# Computed maximum gap near the Fermi level and maximum shift of a host atom of point defects in crystals that contain indium

The table below holds calculated values of maximum gap near the Fermi level and maximum shift of a host atom for 10 point defects in crystals that contain indium. All of them come from LDA runs in Quantum ESPRESSO.

| crystal | crystal structure | defect | max. gap near the Fermi level (eV) | max. shift of a host atom (Å) |
|---|---|---|---|---|
| MgGaInO4 | R3m | Ga interstitial, cell of 29 atoms | 1.451 | 1.150 |
| AlGaIn6N8 | P3m1 | N interstitial, cell of 33 atoms | 0.608 | 0.953 |
| Al2GaInN4 | P-42m | N interstitial, cell of 33 atoms | 0.622 | 0.654 |
| YSc3InN5 | Cm | Sc vacancy (site 3 of 3), cell of 29 atoms | 1.030 | 0.223 |
| YScInN3 | P3m1 | Y vacancy, cell of 23 atoms | 1.493 | 0.164 |
| AlGaIn4N6 | P3m1 | N vacancy (site 2 of 6), cell of 35 atoms | 0.578 | 0.150 |
| AlGaIn2O6 | P-6m2 | Ga-on-In antisite, cell of 30 atoms | 1.968 | 0.135 |
| GaIn2N3 | P3m1 | N vacancy (site 2 of 6), cell of 35 atoms | 0.715 | 0.131 |
| ScAlInN3 | P3m1 | In-on-Al antisite, cell of 24 atoms | 1.547 | 0.104 |
| InAs | zinc blende | As-on-In antisite, cell of 32 atoms | 0.275 | 0.017 |

The table reveals no clear link between the maximum gap near the Fermi level and the maximum shift of a host atom. The maximum gap near the Fermi level peaks at 1.968 eV for the Ga-on-In antisite in AlGaIn2O6 and bottoms out at 0.275 eV for the As-on-In antisite in InAs.